# Crystals of space group P-6m2 that contain selenium, formation energy, density and lattice parameter a

For each of 10 crystals of space group P-6m2 that contain selenium, the formation energy, density and lattice parameter a were calculated with SevenNet-0, using SevenNet, and are entered in the table.

```
crystal     formation energy (eV/atom)  density (g/cm³)   a (Å)
Ta2SeC                           -0.48            12.63  3.2370
ZrTaSe2                          -0.50             7.87  3.4160
TaInSe2                          -0.66             7.77  3.4469
Ni2SeS                           -0.26             6.74  3.4826
In4SeSO4                         -1.19             6.66  3.7319
Cu2TeSe                          -0.04             7.40  3.9797
NiCu2Se3                         -0.12             5.86  3.9851
K2SeO                            -0.89             2.56  4.8468
Ca2SeS                           -1.95             2.58  4.9518
HgPb5Se2S4                       -0.39             6.19  5.1331
```

On the whole, crystals with a larger lattice parameter a have a lower density, though not without exception. The trend fails for HgPb5Se2S4 and K2SeO. Although the lattice parameter a of HgPb5Se2S4 is larger (5.1331 Å, against 4.8468 Å), its density is higher, at 6.19 g/cm³ against 2.56 g/cm³.